# Crystals of space group P3m1: minimum direct gap and effective hole mass

Calculations with LDA in SIESTA supply the minimum direct gap and effective hole mass of the 10 crystals of space group P3m1 shown below. These calculations start from structures that had been relaxed with PBEsol. The mean atomic mass given in the table is determined by the composition alone and does not derive from the calculations.

| crystal | minimum direct gap (eV) | mean atomic mass (u) | hole mass (mₑ) |
|---|---|---|---|
| Mg2Zn4Te3S3 | 0.70 | 65.76 | 0.294 |
| Zn2CdHgS4 | 0.74 | 71.50 | 0.308 |
| AlGa5As6 | 0.50 | 68.76 | 0.095 |
| YScGaN3 | 1.69 | 40.93 | 0.646 |
| Mg2Cd4Te3S3 | 0.30 | 81.44 | 0.258 |
| YScN2 | 1.86 | 40.47 | 0.436 |
| ZnPbSe2 | 1.37 | 107.63 | 0.428 |
| YAlN2 | 2.49 | 35.98 | 1.795 |
| MgPb3Te2Se2 | 1.04 | 132.38 | 0.787 |
| Mg6TeSe4S | 1.52 | 51.78 | 0.492 |

As a rule, the minimum direct gap and the effective hole mass rise together in this table, although individual crystals may depart from this. Compare YScN2 and MgPb3Te2Se2: the minimum direct gap is larger for YScN2 (1.86 eV against 1.04 eV), whereas the effective hole mass of YScN2 is smaller (0.436 mₑ against 0.787 mₑ). This does not follow the tendency. Of the crystals listed, 3 contain yttrium. Their mean effective hole mass is 0.959 mₑ, compared with 0.380 mₑ for the others. It should be borne in mind that such calculations do not establish whether all these crystals can be made. Some of them are purely hypothetical.